Crystals of space group P6_3mc that contain nitrogen: calculated density and mean nearest-neighbour distance

We calculated the density and mean nearest-neighbour distance for 6 crystals of space group P6_3mc that contain nitrogen and collected the results in the table below. The method was PBE, and the program was the unnamed code. Unlike the other columns, the mean atomic mass needed no calculation. We worked it out from the formula.

```
crystal  density (g/cm³)  mean atomic mass (u)  mean nearest-neighbour distance (Å)
AlB3N4             3.386                    14                                1.625
Ti2AlN3            3.885                    27                                1.946
ScGa2N3            4.929                    38                                1.993
AlGa2N3            5.066                    35                                1.935
AlIn2N3            5.823                    50                                2.035
Ga2InN3            6.234                    49                                1.993
```

Looking down the density column, we found the largest value for Ga2InN3 (6.234 g/cm³) and the smallest for AlB3N4 (3.386 g/cm³). When we sorted the crystals by mean atomic mass, the density mostly rose along with it: where the mean atomic mass was higher, the density was usually higher too. The trend did not hold for every pair. ScGa2N3 had the higher mean atomic mass (38 u against 35 u), yet its density (4.929 g/cm³) was lower than that of AlGa2N3 (5.066 g/cm³). We split the table into two groups. The 3 crystals that contain gallium had a mean density of 5.410 g/cm³, and the rest had a mean of 4.365 g/cm³.